Unnamed-code calculations at the HISS level were carried out for 11 films that contain oxygen, and the resulting minimum direct gap and ionisation energy are tabulated below. The crystal structures were relaxed beforehand with HSE06.

```
crystal,crystal structure,film,minimum direct gap (eV),ionisation energy (eV)
SrCa4O5(010),C2/m,3.4 Å,3.94,5.0
TeO2(100),P2_12_12_1,6.4 Å,4.32,7.7
AlAgO2(10-10),P6_3/mmc,7.5 Å,4.41,6.2
Li2O(311),antifluorite,13.8 Å,4.82,5.7
ScVO4(101),I4_1/a,8.8 Å,5.22,8.1
TiO2(110),Pbcn,7.0 Å,5.43,9.3
HfO2(110),Pca2_1,10.9 Å,6.01,7.2
CaMoO4(101),I4_1/a,9.5 Å,6.12,7.9
BaMoO4(001),I4_1/a,9.5 Å,6.36,8.7
CaWO4(101),I4_1/a,9.5 Å,6.84,7.9
BeO(101),P4_2/mnm,4.6 Å,7.79,9.0
```

Of all entries, the minimum direct gap is largest for BeO(101) (7.79 eV) and smallest for SrCa4O5(010) (3.94 eV). The ionisation energy is mostly higher where the minimum direct gap is larger. An exception is formed by CaWO4(101) and TiO2(110): the minimum direct gap of CaWO4(101) (6.84 eV) is larger than that of TiO2(110) (5.43 eV), yet its ionisation energy (7.9 eV) is lower than that of TiO2(110) (9.3 eV).